For 16 films with (100) faces that contain oxygen, we calculated the band gap, electron affinity and ionisation energy with r2SCAN in VASP 6.6.1, and the results are listed in the table. The crystal structures were relaxed beforehand with a different method, PBEsol.

| crystal | crystal structure | film | band gap (eV) | electron affinity (eV) | ionisation energy (eV) |
|---|---|---|---|---|---|
| SnO2(100) | rutile | 11.9 Å | 2.070 | 6.4 | 8.450 |
| SnSiO4(100) | Pmn2_1 | 8.9 Å | 0.967 | 5.7 | 6.679 |
| AlNO4(100) | P2_1 | 11.6 Å | 2.360 | 5.4 | 7.722 |
| GeO2(100) | P4_32_12 | 10.0 Å | 3.740 | 5.0 | 8.749 |
| TiO2(100) | P4_2/mnm | 4.6 Å | 3.656 | 4.7 | 8.387 |
| NbAlO4(100) | C2/m | 17.4 Å | 3.625 | 4.4 | 8.005 |
| HfTiO4(100) | – | 8 Å, O at the surface | 3.473 | 3.7 | 7.146 |
| SiGeN2O(100) | P2_1 | 9.6 Å | 3.459 | 3.6 | 7.033 |
| HfO2(100) | rutile | 12.0 Å | 4.573 | 3.5 | 8.060 |
| ZrTiO4(100) | Pmn2_1 | 7.8 Å | 4.333 | 3.3 | 7.675 |
| Bi2SeO2(100) | I4/mmm | 7.7 Å | 1.714 | 3.3 | 5.011 |
| HfSiO4(100) | P4/nbm | 5.0 Å | 5.113 | 2.7 | 7.794 |
| ZrSiO4(100) | I-4m2 | 7.4 Å | 3.717 | 2.3 | 6.053 |
| Y2Si3N4O3(100) | P-42_1m | 3.8 Å | 3.116 | 2.1 | 5.192 |
| La2Si3N4O3(100) | P-42_1m | 11.7 Å | 2.281 | 1.9 | 4.153 |
| KLaTiO4(100) | P4/nmm | 5.7 Å | 2.713 | 1.7 | 4.453 |

As a rule, the crystals with a higher ionisation energy also have a larger electron affinity, though the rule is not strict. A counterexample is HfO2(100), which has a higher ionisation energy than SnSiO4(100) (8.060 eV against 6.679 eV) and still an electron affinity that is smaller (3.5 eV against 5.7 eV). A similar ionisation energy does not mean a similar electron affinity. For AlNO4(100) the values are 7.722 eV and 5.4 eV, for ZrTiO4(100) they are 7.675 eV and 3.3 eV.